Computed values: electron affinity, ionisation energy and band gap of films with (110) faces

The table lists the electron affinity, ionisation energy and band gap of 15 films with (110) faces. All values were calculated with HSE06@PBE in GPAW. All structures had first been relaxed with PBEsol.

| crystal | crystal structure | film | electron affinity (eV) | ionisation energy (eV) | band gap (eV) |
|---|---|---|---|---|---|
| Cs2SiF6(110) | Fm-3m | 9.4 Å | 1.157 | 9.69 | 8.536 |
| MgZnHF3(110) | Cmcm | 13.5 Å | 2.091 | 9.22 | 7.133 |
| CaSO4(110) | F-43m | 12.0 Å | 2.112 | 8.66 | 6.552 |
| ZrHfO4(110) | I4_1/a | 7.1 Å | 1.433 | 7.01 | 5.577 |
| GeSe2(110) | I-42d | 14.3 Å | 4.436 | 6.72 | 2.282 |
| ZnSe(110) | zinc blende | 4.0 Å | 3.058 | 6.47 | 3.413 |
| Cd5S3O2(110) | – | 10 Å, O at the surface | 4.466 | 6.11 | 1.643 |
| GaAgTe2(110) | I-42d | 4.4 Å | 3.463 | 6.02 | 2.558 |
| GaP(110) | zinc blende | 7.7 Å | 3.931 | 5.80 | 1.868 |
| GaInP2(110) | I-42d | 6.0 Å | 4.534 | 5.71 | 1.173 |
| GaAs(110) | – | 8 Å, As at the surface | 3.671 | 5.34 | 1.673 |
| SnC(110) | zinc blende | 5.3 Å, H-capped | 2.095 | 5.15 | 3.060 |
| ZrGeTe4(110) | Cmc2_1 | 7.7 Å | 3.901 | 5.08 | 1.176 |
| Si(110) | diamond | 9.6 Å, H-capped | 3.377 | 5.06 | 1.681 |
| SiGe(110) | zinc blende | 7.8 Å, H-capped | 3.077 | 4.93 | 1.852 |

Where the electron affinity is larger, the band gap is mostly smaller. GeSe2(110) and GaAs(110) break the tendency. With 4.436 eV, the electron affinity of GeSe2(110) is larger than the 3.671 eV of GaAs(110). Its band gap, 2.282 eV, is larger than the 1.673 eV of GaAs(110).